# Defect formation energy and maximum shift of a host atom across point defects in crystals that contain indium

Calculated defect formation energy and maximum shift of a host atom for 14 point defects in crystals that contain indium follow. Method: SevenNet-l3i5, program: SevenNet.

| crystal | crystal structure | defect | defect formation energy (eV) | max. shift of a host atom (Å) |
|---|---|---|---|---|
| In2Si2O7 | C2/m | Si vacancy, cell of 32 atoms | 14.719 | 0.281 |
| Ga3InO6 | Cm | Ga vacancy (site 1 of 3), cell of 29 atoms | 8.664 | 0.839 |
| MgGaInO4 | R3m | Mg vacancy, cell of 27 atoms | 8.406 | 0.165 |
| ZnIn2O4 | spinel | In vacancy, cell of 27 atoms | 7.860 | 0.210 |
| MgAlInO4 | R3m | In-on-Al antisite, cell of 28 atoms | 4.183 | 0.203 |
| Al3Ga2InP6 | P31m | Al vacancy, cell of 35 atoms | 3.869 | 0.198 |
| AlInCu2O4 | P-3m1 | O vacancy (next to 1 Cu), cell of 31 atoms | 3.807 | 0.325 |
| In7SbAs6 | I-4m2 | In vacancy (site 4 of 4), cell of 27 atoms | 1.482 | 0.405 |
| Al4InSb5 | R3m | Al vacancy (site 3 of 4), cell of 29 atoms | 1.314 | 0.286 |
| Al2In2Te3Se3 | – | Te-on-In antisite (5-fold site), sheet, cell of 20 atoms | 1.089 | 0.293 |
| Na3In2Ag | Fd-3m | In vacancy, cell of 23 atoms | 0.715 | 0.115 |
| InAgSe2O8 | C2/m | O vacancy (site 1 of 3), cell of 35 atoms | 0.664 | 0.543 |
| Ga3In5N8 | P-4 | Ga-on-In antisite (site 1 of 4), cell of 32 atoms | −1.012 | 0.158 |
| Al2InN3 | Cmc2_1 | Al-on-In antisite, cell of 48 atoms | −2.625 | 0.215 |

The Ga vacancy in Ga3InO6 has the largest maximum shift of a host atom, 0.839 Å. The In vacancy in Na3In2Ag has the smallest, 0.115 Å. Defect formation energy and maximum shift of a host atom show no clear relation in this table.

The defect energies are for neutral defects, with atoms exchanged with the pure elements.